# Single layers and their electron affinity, band gap and ionisation energy

For this table we took 8 single layers and ran optB88-vdW calculations in Quantum ESPRESSO 7.5 to get their electron affinity, band gap and ionisation energy. The geometries came from an earlier relaxation with PBEsol.

| crystal | electron affinity (eV) | band gap (eV) | ionisation energy (eV) |
|---|---|---|---|
| SnSeO4 | 4.7 | 3.4 | 8.154 |
| PtSe2 | 4.6 | 1.4 | 5.945 |
| Bi2S3 | 5.5 | 1.1 | 6.636 |
| Sb2Te3 | 4.5 | 0.8 | 5.226 |
| Bi2Se3 | 5.2 | 0.9 | 6.179 |
| Bi2Te3 | 4.6 | 1.0 | 5.602 |
| SnSO4 | 3.9 | 4.4 | 8.300 |
| PtS2 | 4.8 | 1.8 | 6.590 |

When we lined up band gap against ionisation energy, the crystals with a larger band gap mostly had a higher ionisation energy too, though not in every case. PtSe2 and Bi2S3 were among the cases that broke the trend. With 1.4 eV, PtSe2 had a band gap that was larger than the 1.1 eV of Bi2S3, and still its ionisation energy of 5.945 eV was lower than the 6.636 eV of Bi2S3.